Calculated band gaps of crystals that contain rubidium

We calculate the band gaps of 13 crystals that contain rubidium. We use LDA and run the calculations in GPAW. The table below shows the results. Before these calculations we relax all structures with PBE. Mean atomic mass is a property of the formula. It is not an output of the calculations.

```
crystal     structure  band gap (eV)  mean atomic mass (u)
Cs3Rb2Cl5      P4/mmm          4.481                  74.7
Rb2LaLuS4        C2/m          2.216                  76.6
Rb2TiCl6        Fm-3m          2.056                  47.9
RbLi3O2         P-3m1          1.768                  23.0
CsRbLu2Se4       C2/m          1.741                 110.5
CsRbSb4S8          P1          1.249                  68.7
Rb2Sn2O3         R-3m          1.146                  65.2
RbKAu6S4           Cm          1.117                 119.6
Rb2SnBr6        Fm-3m          1.080                  85.5
Rb2As3           Fmmm          0.243                  79.1
Rb5Sr2As3      I4/mmm          0.000                  82.7
Rb2Bi3           Fmmm          0.000                 159.6
Rb2HfCdTe4      P-6m2          0.000                 121.5
```

The mean atomic mass and the band gap tend to move in opposite directions. A higher mean atomic mass usually goes with a smaller band gap. An exception is Cs3Rb2Cl5 against RbLi3O2. Its mean atomic mass is higher (74.7 u against 23.0 u), yet its band gap is larger (4.481 eV against 1.768 eV). The 3 crystals that contain caesium have a mean band gap of 2.490 eV. The others have a mean of 0.963 eV. Band gaps calculated with LDA are usually smaller than measured ones.